For 7 crystals of space group Cm, the minimum direct gaps were calculated with LDA in CP2K and collected in the table below. The crystal structures had been relaxed beforehand with rev-vdW-DF2. The mean atomic mass listed for each crystal followed from its formula and was not computed.

```
crystal    minimum direct gap (eV)  mean atomic mass (u)
Sc4Te5Se                       0.3                 89.68
Mo2Te3S                        0.9                101.13
Mg2CdGeO4                      1.1                 37.21
AlB5P2N4                       1.3                 16.58
GePbO2                         1.4                 77.96
Mg2GeSnO4                      2.0                 37.99
AlBN2                          2.3                 16.45
```

Crystals with a higher mean atomic mass tended to have a smaller minimum direct gap. Not every crystal followed this tendency. GePbO2, with a mean atomic mass of 77.96 u, had a higher mean atomic mass than Mg2CdGeO4 (37.21 u), yet its minimum direct gap of 1.4 eV was larger than the 1.1 eV of Mg2CdGeO4. The minimum direct gap ranged from 0.3 eV for Sc4Te5Se to 2.3 eV for AlBN2. For AlB5P2N4 the mean atomic mass came to 16.58 u and for AlBN2 to 16.45 u, almost the same, yet the minimum direct gap was 1.3 eV for AlB5P2N4 and 2.3 eV for AlBN2.